Crystals that contain aluminium: minimum direct gaps

Using VASP and PBE+D3(BJ), the minimum direct gaps were calculated for 15 crystals that contain aluminium, as listed in the table below. Each crystal structure had first been relaxed with r2SCAN, and these calculations build on that. Unlike the other columns, the mean atomic mass is not computed but simply read off from the formula. These results do not settle whether each crystal can be made in practice, and some of the crystals are purely hypothetical.

\begin{tabular}{lrrr}
\hline
crystal & structure & minimum direct gap (eV) & mean atomic mass (u) \\
\hline
AlP & zinc blende & 3.2 & 29.0 \\
Al4GaP5 & Imm2 & 1.6 & 33.3 \\
Al5AsP4 & Imm2 & 1.4 & 33.4 \\
Al3AsP2 & P3m1 & 2.4 & 36.3 \\
Al2AsP & P-4m2 & 1.5 & 40.0 \\
Al2AsP & R3m & 2.2 & 40.0 \\
Al2AsP & Cm & 1.8 & 40.0 \\
AlIn2BN4 & Cm & 0.7 & 40.4 \\
LaLuAl2O6 & P-3m1 & 3.7 & 46.4 \\
AlGa2As3 & Imm2 & 0.9 & 65.2 \\
AlGa4As5 & Imm2 & 0.7 & 68.0 \\
Al4Sb3As & R3m & 0.4 & 68.5 \\
AlGaInAs3 & P3m1 & 0.2 & 72.7 \\
Al4GaSb5 & R3m & 0.6 & 78.6 \\
AlGa2Sb2As & Imm2 & 0.2 & 80.8 \\
\hline
\end{tabular}

Take Al2AsP (R3m) and AlIn2BN4: their mean atomic mass hardly differs (40.0 u versus 40.4 u), yet their minimum direct gap is 2.2 eV and 0.7 eV. In general, where the mean atomic mass is higher, the minimum direct gap is smaller, with some exceptions. LaLuAl2O6 and Al5AsP4 go against this: LaLuAl2O6 has a mean atomic mass of 46.4 u and Al5AsP4 one of 33.4 u, but the minimum direct gap is 3.7 eV for LaLuAl2O6 and 1.4 eV for Al5AsP4, so that of LaLuAl2O6 is larger. On average, the minimum direct gap comes to 0.4 eV for the 3 crystals that contain antimony and to 1.7 eV for the remaining ones.